### Table of elastic constant C12 and elastic constant C44: crystals that contain niobium

For 9 crystals that contain niobium I calculated the elastic constant C12 and elastic constant C44 with PBEsol, using VASP. The results are in the table.

```
crystal	C12 (GPa)	C44 (GPa)
LiNbO3 (P4mm)	46.12	37.9
NbGaC2 (P6_3mc)	124.52	36.2
NbCoGe (half-Heusler)	127.49	105.1
HfNbC2 (P4/mmm)	193.11	181.1
NbVC2 (P-6m2)	175.35	121.6
Nb2Mo3N5 (P-6m2)	186.09	161.1
NbCoSb (half-Heusler)	115.15	54.4
NbGaN2 (P3m1)	131.61	39.4
NbSeF2 (P4/mmm)	17.34	25.8
```

On the whole, the elastic constant C44 is higher where the elastic constant C12 is higher. I note NbGaC2 against LiNbO3 as an exception: the elastic constant C12 is 124.52 GPa vs. 46.12 GPa, so the elastic constant C12 of NbGaC2 is higher, while its elastic constant C44, 36.2 GPa, is lower than the 37.9 GPa I get for LiNbO3. Mean elastic constant C12: 164.33 GPa for the 3 crystals that contain carbon, 103.97 GPa for the others.